Tabulated minimum direct gap, effective electron mass and effective hole mass of crystals that contain selenium

Listed below are 13 crystals that contain selenium together with their minimum direct gap, effective electron mass and effective hole mass. These values were obtained from PBEsol calculations in VASP.

```
crystal,minimum direct gap (eV),electron mass (mₑ),hole mass (mₑ)
NaScSe2O6 (Pnma),3.86,3.284,1.798
Mg6TeSeS4 (R3),2.56,0.233,0.733
ScBiSeO2 (I4mm),1.98,0.326,0.456
MgAl2Se2S2 (I4_1md),1.73,0.367,0.466
PdSeO4 (C2/c),1.44,1.681,2.408
NaHfCu3Se4 (P-43m),1.44,0.256,0.671
MgZn3Se4 (Cm),1.44,0.113,0.315
Be5CdSe6 (P3m1),1.42,0.331,0.517
ZnPbSe2 (R3m),1.35,0.434,0.459
Zn2Pb2Te2SeS (P3m1),1.27,0.312,0.489
YCuSeO (R3m),0.97,0.271,0.255
Cd3SeS2 (R3),0.83,0.094,0.257
ThZnSe3 (Cmcm),0.66,0.195,0.264
```

As a rule, though not without exceptions, the crystals with the larger effective hole mass are also those with the larger minimum direct gap. One exception is Be5CdSe6, compared with ScBiSeO2. Although the effective hole mass of Be5CdSe6 is larger (0.517 mₑ against 0.456 mₑ), its minimum direct gap (1.42 eV) is smaller than that of ScBiSeO2 (1.98 eV). A second exception is given by Zn2Pb2Te2SeS and MgZn3Se4. Of the two, the larger effective hole mass belongs to Zn2Pb2Te2SeS (0.489 mₑ, against 0.315 mₑ for MgZn3Se4), while its minimum direct gap of 1.27 eV is nonetheless smaller than the 1.44 eV of MgZn3Se4. A mean effective hole mass of 1.229 mₑ is obtained for the 4 crystals that contain oxygen, against 0.463 mₑ for all others.